In the table that follows, 10 crystals of two elements are listed together with their longitudinal speed of sound, bulk modulus and density of states near the Fermi level, as calculated with LDA in CP2K 2026.2.

```
crystal,structure,longitudinal speed of sound (km/s),bulk modulus (GPa),DOS within 0.2 eV of the Fermi level (states/eV per atom)
LaAl2,cubic Laves,5.3,72.66,0.638
Ni2Sn,P6_3/mmc,4.9,188.16,0.595
LaPb3,Cu3Au type,2.9,59.54,0.593
Si3Sn,R-3m,6.3,79.33,0.502
CoGe2,fluorite,5.0,144.37,0.437
GeC,rock salt,7.0,195.70,0.393
TiN,rock salt,10.4,325.43,0.386
ZrN,rock salt,8.3,287.93,0.317
ScBi,rock salt,3.8,69.78,0.188
CaGe2,P6_3mc,4.9,57.89,0.114
```

In general, a higher longitudinal speed of sound is accompanied by a higher bulk modulus, although the relation is not strict. The tendency does not hold for LaAl2 and Ni2Sn. Here LaAl2 has the higher longitudinal speed of sound (5.3 km/s, against 4.9 km/s for Ni2Sn), but its bulk modulus, 72.66 GPa, is lower than the 188.16 GPa found for Ni2Sn. The values of the longitudinal speed of sound extend from 2.9 km/s, obtained for LaPb3, up to 10.4 km/s, obtained for TiN.